The table below lists the volume per atom, band gap and formation energy of 8 crystals that contain lutetium, all calculated with r2SCAN+D3(BJ)-ATM in the unnamed plane-wave code.

```
crystal    structure  volume per atom (Å³)  band gap (eV)  formation energy (eV/atom)
Lu2Zr2O7       Fd-3m                 12.69           2.81                     -3.7500
LaLuSe3         Pnma                 27.13           2.19                     -2.2511
LuGaO3          R-3c                 10.65           4.71                     -2.9209
LaLuO3          Pnma                 14.54           4.65                     -3.8281
Lu2Hf2O7       Fd-3m                 12.58           3.16                     -3.8019
LuTe         WC type                 27.26           0.00                     -1.2968
LaLuS3          Pnma                 24.06           2.61                     -2.5412
LuTaSi2O8      I-4m2                 10.75           4.00                     -3.2572
```

LuGaO3 has the largest band gap here, 4.71 eV, while LuTe has the smallest band gap, 0.00 eV. Crystals with a larger volume per atom mostly have a smaller band gap. Not every pair fits. LaLuO3 has a volume per atom of 14.54 Å³ and Lu2Hf2O7 one of 12.58 Å³, so the volume per atom of LaLuO3 is larger, but the band gap of LaLuO3 is larger: 4.65 eV, compared with 3.16 eV for Lu2Hf2O7. LaLuSe3 and LuTe have nearly the same volume per atom (27.13 Å³ and 27.26 Å³) but clearly different band gaps: 2.19 eV and 0.00 eV. The 5 crystals that contain oxygen have a mean band gap of 3.87 eV, the others one of 1.60 eV. The series LaLuO3 4.65 eV, LaLuS3 2.61 eV, LaLuSe3 2.19 eV swaps one element for the next one down its group, and each step lowers the band gap.